The table below lists the band gap, volume per atom and density of 18 crystals of two elements, calculated with PBE+D3(BJ) in VASP 6.6.1. The mean atomic mass needs no calculation, since the formula alone fixes it. Keep in mind that PBE+D3(BJ) usually underestimates band gaps compared with measurement.

| crystal | mean atomic mass (u) | band gap (eV) | volume per atom (Å³) | density (g/cm³) |
|---|---|---|---|---|
| PtTe2 (CdI2 type) | 150 | 0.00 | 24.12 | 10.3 |
| PbO2 (R-3m) | 80 | 0.00 | 13.64 | 9.7 |
| PbF2 (fluorite) | 82 | 4.42 | 17.60 | 7.7 |
| InSb3 (Cu3Au type) | 120 | 0.00 | 26.48 | 7.5 |
| GaSb3 (Fm-3m) | 109 | 0.00 | 24.24 | 7.5 |
| NiSi (Pnma) | 43 | 0.00 | 11.80 | 6.1 |
| Sb2Se3 (Pnma) | 96 | 0.86 | 26.38 | 6.0 |
| Ti3Al (P6_3/mmc) | 43 | 0.00 | 15.91 | 4.5 |
| TiSi2 (Cmcm) | 35 | 0.00 | 13.68 | 4.2 |
| BN (zinc blende) | 12 | 4.47 | 5.86 | 3.5 |
| TiS2 (CdI2 type) | 37 | 0.00 | 17.99 | 3.4 |
| SnH3 (ReO3 type) | 30 | 0.00 | 15.21 | 3.3 |
| Sc12H (P1) | 42 | 0.00 | 23.11 | 3.0 |
| TiB6 (P6/mmm) | 16 | 0.00 | 9.05 | 3.0 |
| Mg2C3 (C2/m) | 17 | 1.70 | 10.64 | 2.6 |
| CaS2 (R-3m) | 35 | 0.00 | 23.06 | 2.5 |
| BeS (zinc blende) | 21 | 3.06 | 13.97 | 2.4 |
| LiH (rock salt) | 4 | 2.90 | 7.23 | 0.9 |

In general, where the density is higher, the mean atomic mass is higher too, with some exceptions. BN and CaS2 go against this: BN has a density of 3.5 g/cm³ and CaS2 one of 2.5 g/cm³, but the mean atomic mass is 12 u for BN and 35 u for CaS2, so that of BN is lower. Although the atoms in CaS2 weigh more on average than those in BN, CaS2 has the lower density. Each atom in CaS2 occupies 23.06 Å³, compared with 5.86 Å³ in BN, and because density is mean atomic mass divided by volume per atom, the larger volume decides the matter.